## Worked example: formation energy and lattice parameter a of crystals of space group P3m1 that contain sulfur

Using VASP with PBE+D3(BJ), formation energy and lattice parameter a were computed for 11 crystals of space group P3m1 that contain sulfur, and these values make up the table below.

| crystal | formation energy (eV/atom) | a (Å) |
|---|---|---|
| Nb2W2Se5S3 | -0.8122 | 3.30 |
| HfTi2SeS5 | -1.4407 | 3.47 |
| Tl8TeSe4S3 | -0.1237 | 4.17 |
| Cd2Sn2TeS3 | -0.3995 | 4.72 |
| Hg4TeSe2S | -0.1224 | 4.39 |
| VSeS | -0.8325 | 3.22 |
| Hf2Pt2Se7S | -0.8874 | 3.70 |
| Zr2W2Se5S3 | -0.9238 | 3.41 |
| TiW2MoS8 | -1.0319 | 3.18 |
| Ga5In3Te2Se2S4 | -0.4719 | 3.86 |
| TiW3Se2S6 | -0.9195 | 3.22 |

Next, set formation energy against lattice parameter a. On the whole, the crystals with a higher formation energy are those with a larger lattice parameter a. VSeS runs against this trend. Its formation energy is higher than that of HfTi2SeS5 (-0.8325 eV/atom against -1.4407 eV/atom), yet its lattice parameter a is smaller (3.22 Å against 3.47 Å). These calculations say nothing about whether each crystal can be made, and some are known only on paper.